# Crystals of two elements: density and degree of spin polarisation near the Fermi level

Below are density and degree of spin polarisation near the Fermi level of 13 crystals of two elements. All values were calculated with AM05 in Quantum ESPRESSO 7.5.

```
crystal    structure  density (g/cm³)  degree of spin polarisation (%)
FePt3     Cu3Au type             18.7                            38.02
MnPt3     Cu3Au type             18.4                            30.68
VPt3      Cu3Au type             18.4                            74.09
CoW3           Fm-3m             17.6                            12.19
NiPt            R-3m             16.3                            65.76
CoPt       CsCl type             16.2                            86.32
Ni3Pt     Cu3Au type             13.4                            56.53
NiPd         WC type             10.8                            82.29
FeNi3     Cu3Au type              9.2                            57.42
MnNi3     Cu3Au type              9.0                            18.84
Mn4N           Pm-3m              7.8                            58.64
TiCo       CsCl type              7.1                             2.50
NiO      zinc blende              5.8                            44.57
```

The degree of spin polarisation near the Fermi level does not follow the density in any clear way here. The degree of spin polarisation near the Fermi level is highest for CoPt, at 86.32 %, and lowest for TiCo, at 2.50 %.